All values in the table below are results of calculations with PET-OMAD-S+D3(BJ) in UPET. They give the maximum zone-centre phonon frequency without LO shift and density of 14 crystals that contain tin.

```
crystal     structure  max. phonon at Γ, no LO shift (cm⁻¹)  density (g/cm³)
Rb2GeSnBr6     P4/mmm                                 164.8             4.16
SnPbSb2           R3m                                 193.2             6.26
SnBiSbS4        I-4m2                                 246.0             5.77
SnBr2F2          Cmmm                                 425.5             3.95
BeSnAs2         I-42d                                 560.3             5.44
MgSnN2            R3m                                 673.4             5.17
SnO2           rutile                                 740.4             6.94
Mg2SiSnN4         I-4                                 773.4             4.35
GeSn5N8            Pm                                 822.1             6.10
GeSn2N4        P2_1/m                                 843.2             5.82
Si2SnC3          P3m1                                 864.6             4.90
Si5SnC6          P3m1                                 921.5             4.16
Si2GeSn3N8         Pm                                 964.3             5.40
WSnO5            I4mm                                1022.7             4.94
```

The density gives no reliable indication of the maximum zone-centre phonon frequency without LO shift in this set. It should be kept in mind that these calculations say nothing about whether all of the crystals can be made. Several of them exist only on paper.